The values in the table were obtained from PBE calculations in the unnamed plane-wave code and cover the elastic constant C12, shear modulus and mean nearest-neighbour distance of 9 crystals of space group P-6m2 that contain nitrogen.

| crystal | C12 (GPa) | shear modulus (GPa) | mean nearest-neighbour distance (Å) |
|---|---|---|---|
| ZrTiInN | 69 | 82.0 | 2.3959 |
| HfVN2 | 166 | 139.3 | 2.1469 |
| HfNb3C2N2 | 174 | 142.4 | 2.2266 |
| HfNbN2 | 175 | 161.8 | 2.2332 |
| HfTaN2 | 172 | 174.5 | 2.2288 |
| TaW2N3 | 174 | 174.9 | 2.2084 |
| TiNb3N4 | 191 | 189.2 | 2.2078 |
| WMo3N4 | 215 | 213.9 | 2.1587 |
| Ta2Nb3N5 | 200 | 225.6 | 2.2330 |

In this set, the shear modulus was highest for Ta2Nb3N5, with 225.6 GPa, and lowest for ZrTiInN, with 82.0 GPa. Across the table, the elastic constant C12 was generally higher for crystals whose shear modulus was higher. Against this tendency, HfTaN2 had a higher shear modulus than HfNb3C2N2 (174.5 GPa against 142.4 GPa) but an elastic constant C12 that was lower (172 GPa against 174 GPa). For HfVN2 139.3 GPa, HfNbN2 161.8 GPa, HfTaN2 174.5 GPa, which differed only in one element taken from further down the same group, the shear modulus rose at each step. Among the crystals in the table, 3 contain tantalum. Their mean shear modulus came to 191.7 GPa, while the remaining crystals averaged 154.8 GPa.